**Films with (001) faces and their density of states near the Fermi level, net spin moment per atom and work function**

Below are the density of states near the Fermi level, net spin moment per atom and work function of 9 films with (001) faces. All values were calculated with PBE using GPAW with local orbitals.

| crystal | crystal structure | film | DOS within 0.2 eV of the Fermi level (states/eV per atom) | net moment per atom (μB) | work function (eV) |
|---|---|---|---|---|---|
| GaMo4S8(001) | F-43m | 14.7 Å | 0.452 | 0.055 | 5.2 |
| CoCu2(001) | I4/mmm | 5.6 Å | 0.908 | 0.556 | 4.3 |
| Fe2CuAuBi2(001) | – | 8 Å, Bi at the surface | 1.090 | 0.908 | 3.9 |
| Fe2CuAuSb2(001) | – | 8 Å, Sb at the surface | 1.080 | 0.979 | 4.1 |
| MnSi(001) | P2_13 | 4.5 Å | 0.634 | 1.118 | 4.4 |
| Fe2CuAuP2(001) | – | 8 Å, P at the surface | 1.136 | 1.138 | 4.1 |
| Co2Ir(001) | C2/c | 4.2 Å | 1.267 | 1.423 | 5.0 |
| Mn2As(001) | P4/nmm | 6.3 Å | 1.231 | 1.862 | 3.8 |
| Fe(001) | bcc | 15.6 Å | 1.104 | 2.370 | 3.3 |

Fe(001) comes out on top for net spin moment per atom with 2.370 μB, while GaMo4S8(001) sits at the bottom with 0.055 μB. On the whole, the density of states near the Fermi level follows the net spin moment per atom upward, although some crystals may not fit the trend. Compare MnSi(001) with Fe2CuAuBi2(001). The net spin moment per atom is larger for MnSi(001) (1.118 μB against 0.908 μB), but the density of states near the Fermi level of MnSi(001) is lower (0.634 states/eV per atom against 1.090 states/eV per atom).